The density of states near the Fermi level, formation energy and density reported here for 9 crystals that contain hafnium are calculated values. They were obtained with VASP, using mBEEF.

| crystal | structure | DOS within 0.2 eV of the Fermi level (states/eV per atom) | formation energy (eV/atom) | density (g/cm³) |
|---|---|---|---|---|
| Hf3TiN4 | P4/mmm | 0.344 | -1.8142 | 12.1 |
| ZrHf2TaN4 | P3m1 | 0.331 | -1.6029 | 12.7 |
| ZrHf2VN4 | P3m1 | 0.468 | -1.5208 | 10.7 |
| Zr2HfTiN2 | Amm2 | 0.472 | -1.3066 | 8.2 |
| HfTi5Si4 | P4/m | 0.761 | -0.7101 | 5.7 |
| HfInIrRu | F-43m | 0.099 | -0.6815 | 15.0 |
| HfTi5Ge4 | P4/m | 0.803 | -0.6810 | 7.2 |
| HfNbWC3 | P3m1 | 0.333 | -0.4656 | 12.3 |
| HfTi5Sn4 | P4/m | 0.862 | -0.3186 | 7.6 |

In general, a higher density is accompanied by a lower density of states near the Fermi level. One deviation from the trend is found when HfTi5Sn4 is compared with HfTi5Si4: with a higher density (7.6 g/cm³ against 5.7 g/cm³), HfTi5Sn4 nevertheless has a density of states near the Fermi level that is higher (0.862 states/eV per atom against 0.761 states/eV per atom).

Calculations of this kind do not show whether all of these crystals can be made, and some of them exist only on paper.